### Calculated effective hole mass, effective electron mass, minimum direct gap and mean nearest-neighbour distance of single layers

The table below gives calculated values of the effective hole mass, effective electron mass, minimum direct gap and mean nearest-neighbour distance for 7 single layers. All calculations used PBEsol as implemented in Quantum ESPRESSO.

| crystal | hole mass (mₑ) | electron mass (mₑ) | minimum direct gap (eV) | mean nearest-neighbour distance (Å) |
|---|---|---|---|---|
| Sc2Pb2S5 | 5.278 | 0.78 | 1.377 | 2.684 |
| VReS4 | 2.018 | 0.52 | 1.437 | 2.330 |
| ZrSn2Se3S3 | 0.198 | 0.38 | 0.884 | 2.578 |
| ZnSn3O4 | 4.556 | 0.68 | 2.727 | 2.083 |
| VReSe4 | 1.364 | 0.58 | 1.187 | 2.460 |
| GeSn2Se3S3 | 0.331 | 0.30 | 1.057 | 2.513 |
| Rb2O | 3.056 | 0.55 | 0.805 | 2.722 |

A larger minimum direct gap mostly goes together with a smaller mean nearest-neighbour distance. One departure from this trend involves Sc2Pb2S5 and GeSn2Se3S3: although the minimum direct gap of Sc2Pb2S5 is larger (1.377 eV versus 1.057 eV), its mean nearest-neighbour distance, 2.684 Å, is larger than that of GeSn2Se3S3, 2.513 Å. At 2.727 eV, the minimum direct gap of ZnSn3O4 is the largest in the table. That of Rb2O, 0.805 eV, is the smallest. Averaged over the 3 crystals that contain selenium, the minimum direct gap is 1.043 eV. The remaining ones average 1.587 eV.